The table below collects the calculated shear modulus, volume per atom and density of 10 crystals that contain germanium, obtained with PET-OMat-S in UPET 0.3.1. Unlike the other columns, the mean atomic mass comes from the formula, not from the calculations.

| crystal | structure | shear modulus (GPa) | volume per atom (Å³) | density (g/cm³) | mean atomic mass (u) |
|---|---|---|---|---|---|
| BeGeAsP | R3m | 48 | 18.9 | 4.11 | 46.9 |
| Zn3SiGe2C3S3 | P31m | 72 | 15.1 | 4.59 | 41.8 |
| Ge3Sn2S5 | C2/m | 30 | 22.2 | 4.60 | 61.6 |
| Si3Ge5Pb2 | Cm | 30 | 25.9 | 5.52 | 86.2 |
| Fe2SiGe3 | Fmm2 | 77 | 14.0 | 7.07 | 59.6 |
| MgCo6Si2Ge4 | P-6m2 | 84 | 12.8 | 7.25 | 55.7 |
| La2Zn3Pd4Ge3 | P6/mmm | 35 | 18.9 | 8.19 | 93.1 |
| Ni5Ir3Si6Ge2 | Pm | 68 | 13.6 | 9.05 | 74.0 |
| Co2Pd2SiGe | Pm | 51 | 13.1 | 9.09 | 71.9 |
| W2Si3Ge | Amm2 | 148 | 14.1 | 10.31 | 87.4 |

The 7 crystals that contain silicon have a mean shear modulus of 76 GPa, the others one of 38 GPa. Where the shear modulus is higher, the volume per atom is usually smaller. For W2Si3Ge, the shear modulus of 148 GPa exceeds the 51 GPa of Co2Pd2SiGe, yet its volume per atom is larger, 14.1 Å³ against 13.1 Å³, contrary to the trend.